Calculations with r2SCAN in GPAW 26.7.0 provide the band gaps of the 11 crystals that contain sodium shown in the table below. The column of mean atomic mass is obtained from the formula of each crystal rather than from the calculations.

| crystal | structure | mean atomic mass (u) | band gap (eV) |
|---|---|---|---|
| Na2PHO4 | P2_1 | 18 | 5.740 |
| Na2Ta4O11 | R-3c | 56 | 3.995 |
| NaLaHf2O6 | Fm-3m | 61 | 3.349 |
| Na2PC2N | Pmm2 | 19 | 2.599 |
| NaHfTiBiO6 | F-43m | 55 | 1.735 |
| NaAuO2 | C2/m | 63 | 1.590 |
| NaGa2CuTe4 | I-42m | 92 | 0.211 |
| Na4Li8HgPb3 | Pm-3m | 61 | 0.000 |
| NaLiAu2Ge2 | Imm2 | 95 | 0.000 |
| Ba3NaP | P6_3/mmc | 93 | 0.000 |
| NaHg2 | cubic Laves | 141 | 0.000 |

The mean atomic mass and the band gap move in opposite directions in most cases, though not in every pair of crystals. NaGa2CuTe4 departs from this trend. Its mean atomic mass is higher than that of Na4Li8HgPb3 (92 u against 61 u), yet its band gap is larger (0.211 eV against 0.000 eV). Of the crystals in the table, 5 contain oxygen. Their mean band gap is 3.282 eV, while that of the remaining crystals is 0.468 eV.